Calculated shear modulus, formation energy and mean nearest-neighbour distance for crystals that contain phosphorus

This data set contains 9 crystals that contain phosphorus. For each, UPET 0.3.1 with PET-MAD-S 1.6 provides the calculated shear modulus, formation energy and mean nearest-neighbour distance.

| crystal | structure | shear modulus (GPa) | formation energy (eV/atom) | mean nearest-neighbour distance (Å) |
|---|---|---|---|---|
| In4BiSbP2 | Cm | 22 | -0.19 | 2.6383 |
| In4Sb2AsP | R3m | 22 | -0.26 | 2.6577 |
| Al2In4Sb5P | P3m1 | 23 | -0.24 | 2.6737 |
| BaIn2P2 | P6_3/mmc | 32 | -0.78 | 2.7708 |
| Al2In3As2P3 | Cm | 34 | -0.49 | 2.4423 |
| Al5Ga2As5P2 | R3m | 42 | -0.59 | 2.4212 |
| Nb6AsP5 | Cm | 97 | -1.05 | 2.5408 |
| WMoAsP3 | Cm | 111 | -0.40 | 2.3198 |
| B6AsP5 | Cm | 150 | -0.42 | 1.9671 |

The data show a tendency for the shear modulus to fall as the mean nearest-neighbour distance rises, so crystals with a larger mean nearest-neighbour distance mostly show a lower shear modulus. BaIn2P2 breaks the pattern relative to In4BiSbP2. Its mean nearest-neighbour distance is larger (2.7708 Å against 2.6383 Å), while its shear modulus is higher (32 GPa against 22 GPa).